UPET 0.3.1 was used with PET-MAD-S 1.6 to calculate the maximum zone-centre phonon frequency without LO shift and transverse speed of sound of 8 crystals that contain tantalum. The table gives the results.

| crystal | structure | max. phonon at Γ, no LO shift (cm⁻¹) | transverse speed of sound (km/s) |
|---|---|---|---|
| TiTa2NbC4 | P2/m | 678.5 | 4.0 |
| Ti2Ta2CN3 | Pmm2 | 661.7 | 3.9 |
| Ti3Ta3Al2C4 | P-3m1 | 685.6 | 3.8 |
| Ta2NbN3 | P-62c | 686.7 | 3.8 |
| TaNb5P6 | Imm2 | 383.0 | 3.7 |
| TaRuP2 | Pmm2 | 382.4 | 3.1 |
| TiTaCu6 | Pmm2 | 266.0 | 2.4 |
| Ta2Mo | Fmmm | 176.2 | 2.0 |

Crystals with a higher transverse speed of sound mostly have a higher maximum zone-centre phonon frequency without LO shift as well. TiTa2NbC4 is an exception. Its transverse speed of sound is higher than that of Ta2NbN3, 4.0 km/s against 3.8 km/s. Yet its maximum zone-centre phonon frequency without LO shift is lower, 678.5 cm⁻¹ against 686.7 cm⁻¹. In transverse speed of sound, TiTa2NbC4 leads the table with 4.0 km/s. Ta2Mo comes last with 2.0 km/s.

The calculations cover crystals that may not all be makeable. Some exist only on paper.